# Density of states near the Fermi level and Fermi velocity computed for crystals that contain zinc

Using CP2K at the rev-vdW-DF2 level, we obtain the density of states near the Fermi level and Fermi velocity for 12 crystals that contain zinc. The table below summarizes them.

| crystal | structure | DOS within 0.2 eV of the Fermi level (states/eV per atom) | mean Fermi velocity (×10⁵ m/s) |
|---|---|---|---|
| ZnIn2Ag | Heusler | 0.397 | 13.985 |
| Zn2AlAg | F-43m | 0.380 | 12.574 |
| Mg3Zn | Cu3Au type | 0.402 | 11.346 |
| ZnPt2Sn | F-43m | 0.500 | 6.717 |
| Li2ZnIr | F-43m | 0.317 | 5.871 |
| ZnSiN2 | P-6m2 | 0.290 | 4.825 |
| LaZn | CsCl type | 1.024 | 4.171 |
| LuZn | CsCl type | 0.872 | 4.015 |
| ScZn | CsCl type | 0.992 | 3.275 |
| Hf2ZnPd | Heusler | 1.247 | 3.039 |
| Zr2ZnPd | Heusler | 1.390 | 2.748 |
| Sc3Zn | Cu3Au type | 1.408 | 1.753 |

- ZnIn2Ag shows the highest Fermi velocity in the table (13.985 ×10⁵ m/s), while Sc3Zn shows the lowest (1.753 ×10⁵ m/s).
- A higher density of states near the Fermi level tends to go with a lower Fermi velocity in this table.
- One exception concerns ZnIn2Ag and ZnSiN2: ZnIn2Ag has the higher density of states near the Fermi level, 0.397 states/eV per atom compared with 0.290 states/eV per atom, but its Fermi velocity, 13.985 ×10⁵ m/s, is higher than the 4.825 ×10⁵ m/s of ZnSiN2.